**Calculated values: change in volume per atom, distance to the site's neighbours and density of states near the Fermi level of point defects in crystals that contain aluminium**

For 6 point defects in crystals that contain aluminium I calculated change in volume per atom, distance to the site's neighbours and density of states near the Fermi level with GAM. The runs were done in VASP 6.6.1, and the results are in the table.

```
crystal   crystal structure                      defect  change in volume (%)  mean distance to neighbours (Å)  DOS within 0.4 eV of the Fermi level (states/eV per atom)
Al10WMo                P312  Zn-doped, cell of 36 atoms                   0.1                            2.760                                                       0.20
Al5Mo                  R-3c  Hg-doped, cell of 48 atoms                   1.1                            2.826                                                       0.25
Al2Pt          antifluorite  Ga-doped, cell of 48 atoms                   0.1                            2.624                                                       0.36
AlCo2Si2              P-3m1  Cd-doped, cell of 45 atoms                   1.5                            2.448                                                       0.38
AlNi              CsCl type  Mo-doped, cell of 32 atoms                   2.1                            2.576                                                       0.51
TiAlCu2             Heusler                       25% V                  −0.4                            2.623                                                       0.56
```

There is an inverse tendency between density of states near the Fermi level and distance to the site's neighbours. Where the density of states near the Fermi level is higher, the distance to the site's neighbours is mostly smaller. TiAlCu2 with 25% V and Cd-doped AlCo2Si2 do not fit the tendency. The density of states near the Fermi level of TiAlCu2 with 25% V is higher (0.56 states/eV per atom against 0.38 states/eV per atom), while its distance to the site's neighbours is larger (2.623 Å against 2.448 Å). The distance to the site's neighbours of Hg-doped Al5Mo is the largest in the set (2.826 Å), and that of Cd-doped AlCo2Si2 is the smallest (2.448 Å).